Calculated surface energy and minimum direct gap of 17 films with (001) faces. Method PBE, program GPAW 26.7.0.

```
crystal         crystal structure    film  surface energy (J/m²)  minimum direct gap (eV)
CsCl(001)               rock salt   7.1 Å                   0.08                    4.620
MgH2(001)                  rutile   9.0 Å                   0.68                    4.070
MgHf2O5(001)                 Cmcm  10.5 Å                   1.79                    3.847
PbCO3(001)                   Pnma  12.8 Å                   0.24                    3.252
Ba2HfO4(001)               I4/mmm  20.4 Å                   0.49                    2.899
MgSiO3(001)                  C2/m   5.6 Å                   1.16                    2.826
MgTa2O6(001)             P4_2/mnm   9.3 Å                   1.85                    2.649
Al4SiO8(001)                 C2/m  14.8 Å                   1.64                    2.574
TlI(001)                rock salt  10.7 Å                   0.10                    2.477
Na4SnS4(001)              P-42_1c   7.0 Å                   0.35                    2.072
TaNO(001)                    C2/m   6.4 Å                   1.08                    2.014
GeO2(001)                P4_32_12   9.1 Å                   1.41                    1.935
NaBiO2(001)                  C2/c   9.6 Å                   0.32                    1.932
NaBiSe2(001)                Fd-3m  15.1 Å                   0.22                    1.569
GeSnO4(001)                I4_1/a   8.2 Å                   0.55                    1.203
Ag2Te(001)                 P2_1/c   7.7 Å                   0.06                    0.613
Co2SbAsS2(001)               P2_1  17.2 Å                   0.86                    0.415
```

CsCl(001) tops the table in minimum direct gap with 4.620 eV, and Co2SbAsS2(001) comes last with 0.415 eV. Between surface energy and minimum direct gap there is no clear trend in these data.